Listed below are the minimum direct gap, density and effective hole mass of 8 crystals that contain zinc, as calculated with PBE in GPAW.

| crystal | structure | minimum direct gap (eV) | density (g/cm³) | hole mass (mₑ) |
|---|---|---|---|---|
| MgZn2SeS2 | I-4m2 | 1.913 | 3.7 | 0.42 |
| ZnSnP2 | I-42d | 0.699 | 4.4 | 0.14 |
| MgZn2GeO4 | P-42m | 1.211 | 4.6 | 1.77 |
| TiZnTl2S4 | C2/m | 0.474 | 6.1 | 0.56 |
| Zn2CdSe3 | P3m1 | 0.711 | 5.2 | 0.21 |
| ZnCdSe2 | P3m1 | 0.642 | 5.3 | 0.20 |
| MgZn2CdO4 | P-42m | 0.821 | 5.2 | 0.49 |
| ZnSiS3 | R3c | 0.440 | 3.6 | 0.66 |

Of all entries, TiZnTl2S4 has the highest density (6.1 g/cm³) and ZnSiS3 the lowest (3.6 g/cm³). No clear connection between minimum direct gap and density can be seen in these data. Of the entries, 3 contain cadmium. Their mean density is 5.2 g/cm³, while the remaining crystals average 4.5 g/cm³.